The density, mean nearest-neighbour distance and net spin moment per atom of crystals of space group Imm2 that contain oxygen

Using PBEsol in VASP 6.6.1, we calculated the density, mean nearest-neighbour distance and net spin moment per atom of 8 crystals of space group Imm2 that contain oxygen, and the results are collected in the table below. Unlike the other columns, the mean atomic mass was not calculated but simply read off the chemical formula.

| crystal | density (g/cm³) | mean nearest-neighbour distance (Å) | mean atomic mass (u) | net moment per atom (μB) |
|---|---|---|---|---|
| ZrRuSnPbO6 | 7.74 | 2.086 | 61 | 0.20 |
| ZrFePbBiO6 | 7.81 | 2.029 | 66 | 0.50 |
| TaNbV2O8 | 6.44 | 1.964 | 42 | 0.33 |
| NbV2WO8 | 6.57 | 1.950 | 42 | 0.35 |
| TaNbCr2O8 | 6.53 | 1.935 | 42 | 0.50 |
| Al2Co3GeO8 | 5.35 | 1.866 | 31 | 0.10 |
| Mg2Cu2SiGeO8 | 4.90 | 1.808 | 29 | 0.14 |
| TiWSi2O8 | 6.18 | 1.797 | 35 | 0.03 |

The density of ZrRuSnPbO6 (7.74 g/cm³) is close to that of ZrFePbBiO6 (7.81 g/cm³), but the net spin moment per atom is not: 0.20 μB for ZrRuSnPbO6, 0.50 μB for ZrFePbBiO6. As a loose trend, the net spin moment per atom is larger in those crystals whose density is higher. The trend is not without exceptions. The density of ZrRuSnPbO6 is higher than that of TaNbCr2O8, 7.74 g/cm³ compared with 6.53 g/cm³, but the net spin moment per atom of ZrRuSnPbO6 is smaller: 0.20 μB against 0.50 μB. A further exception comes from TiWSi2O8 and Mg2Cu2SiGeO8. The density of TiWSi2O8 is higher, 6.18 g/cm³ compared with 4.90 g/cm³, but its net spin moment per atom of 0.03 μB is smaller than the 0.14 μB found for Mg2Cu2SiGeO8. Those 3 crystals that contain niobium come out at 0.39 μB for the mean net spin moment per atom, and the remaining crystals at 0.19 μB.